This table contains calculated values of the effective hole masses for 18 crystals that contain sulfur. The calculations were made with PBE in VASP. Structures relaxed beforehand with PBEsol were used. Unlike the other values, the mean atomic mass is obtained from the formula alone.

```
crystal,structure,hole mass (mₑ),mean atomic mass (u)
Cd8SeS7,P3m1,0.40,75
Na5LiS6,Amm2,0.96,26
Zn6SeS5,P3m1,0.42,53
GaInSeS,P2_1,0.44,74
AlGaIn2S6,P-6m2,0.83,52
ZnCdSi2S6,R3,0.66,43
Lu2ZnS4,spinel,0.44,78
Ge2Sn2TeSeS2,P1,0.71,82
AlGaIn2S6,Cm,1.05,52
AlGaIn2S6,R3,0.66,52
Zr2HfSnS8,I-4,0.55,61
Zn2HgS3,P3m1,0.33,71
GaInS3,R3c,0.63,56
MgZnS2,P3m1,0.51,38
Ge5Te4S,Cm,0.07,91
Zn2CdHgS4,P3m1,0.34,72
Zn3HgTe3S,Pmm2,0.14,101
Na3LiS4,P-6m2,0.85,26
```

The effective hole mass ranges from 0.07 mₑ for Ge5Te4S to 1.05 mₑ for AlGaIn2S6 (Cm). Crystals with a larger effective hole mass tend to have a lower mean atomic mass. Ge2Sn2TeSeS2 does not follow this tendency. Compared with Zn6SeS5, it has the larger effective hole mass (0.71 mₑ against 0.42 mₑ), but the higher mean atomic mass (82 u against 53 u). A mean effective hole mass of 0.85 mₑ is found for the 3 crystals that contain aluminium, compared with 0.50 mₑ for the rest.